The density and mean nearest-neighbour distance of 15 crystals of space group P3m1 are shown below. They were computed with VASP at the PBE level. The mean atomic mass comes from the formula alone, not from the calculations.

<table>
<tr><th>crystal</th><th>density (g/cm³)</th><th>mean nearest-neighbour distance (Å)</th><th>mean atomic mass (u)</th></tr>
<tr><td>ScAlO3</td><td>3.39</td><td>1.881</td><td>24.0</td></tr>
<tr><td>WSi2C3</td><td>6.76</td><td>1.930</td><td>46.0</td></tr>
<tr><td>Zr2Si6Ge3C5</td><td>4.41</td><td>2.061</td><td>39.3</td></tr>
<tr><td>CuSi2P3</td><td>3.21</td><td>2.243</td><td>35.4</td></tr>
<tr><td>Li3LaSeC</td><td>4.34</td><td>2.383</td><td>41.8</td></tr>
<tr><td>Zn5Hg3S8</td><td>5.45</td><td>2.395</td><td>74.1</td></tr>
<tr><td>Ga3InP4</td><td>4.19</td><td>2.407</td><td>56.0</td></tr>
<tr><td>In3As2N</td><td>5.67</td><td>2.433</td><td>84.7</td></tr>
<tr><td>Ga3CoCu</td><td>7.55</td><td>2.445</td><td>66.3</td></tr>
<tr><td>HfSi2Ge3</td><td>5.20</td><td>2.461</td><td>75.4</td></tr>
<tr><td>NdMn6Si3Ge3</td><td>7.04</td><td>2.502</td><td>59.7</td></tr>
<tr><td>MgHg3S4</td><td>6.02</td><td>2.549</td><td>94.3</td></tr>
<tr><td>AlCu2Ag</td><td>7.66</td><td>2.557</td><td>65.5</td></tr>
<tr><td>SiGe7Pb4</td><td>6.39</td><td>2.583</td><td>113.8</td></tr>
<tr><td>Na3Li3Bi2</td><td>3.99</td><td>3.007</td><td>63.5</td></tr>
</table>

The table shows a tendency. The higher the mean atomic mass, the larger the mean nearest-neighbour distance, in most cases. The tendency does not hold for In3As2N and Na3Li3Bi2. The mean atomic mass of In3As2N is higher: 84.7 u against 63.5 u. But its mean nearest-neighbour distance is smaller: 2.433 Å against 3.007 Å. The mean nearest-neighbour distance ranges from 1.881 Å for ScAlO3 to 3.007 Å for Na3Li3Bi2.